# A table of mean nearest-neighbour distance, density and band gap for crystals of four elements

The table below collects the mean nearest-neighbour distance, density and band gap for 13 crystals of four elements, computed with LDA in CP2K. The mean atomic mass column isn't a calculated result, since it simply follows from the formula.

```
crystal	mean atomic mass (u)	mean nearest-neighbour distance (Å)	density (g/cm³)	band gap (eV)
Ga2GeBi2Te7 (P-3m1)	126.9	2.9143	7.360	0.000
AlGa2In3As6 (Cm)	80.0	2.4943	5.349	0.000
Sn2NClF4 (Pmmm)	45.4	2.0899	3.845	0.000
ZrMoPCl (Pmm2)	63.4	2.5010	6.427	0.000
HgPb5TeSe5 (P3m1)	146.6	2.8866	7.327	0.000
SnPbSeC (P3m1)	104.2	2.3953	7.144	0.196
ScCuI3Br (Cm)	94.9	2.6588	5.279	0.282
Al2Ga2SbAs3 (Pm)	67.5	2.4594	4.746	0.663
MgCdSeS (P3m1)	61.9	2.5233	4.096	1.162
Y3BiSe2O4 (Amm2)	69.8	2.3977	6.839	1.630
Mg2SiSnN4 (I-42m)	31.4	1.8705	4.411	1.660
AlGaB2N4 (Amm2)	21.8	1.6803	4.500	3.063
Al3Ga2BN6 (P3m1)	26.3	1.8035	4.452	3.246
```

Averaging the band gap over the 4 crystals that contain nitrogen gives 1.992 eV. Over the others it gives 0.437 eV. There's a trend here: go to a larger band gap and the mean atomic mass tends to be lower. One exception is ScCuI3Br against Sn2NClF4: ScCuI3Br has the larger band gap (0.282 eV against 0.000 eV), yet its mean atomic mass is higher, 94.9 u against 45.4 u.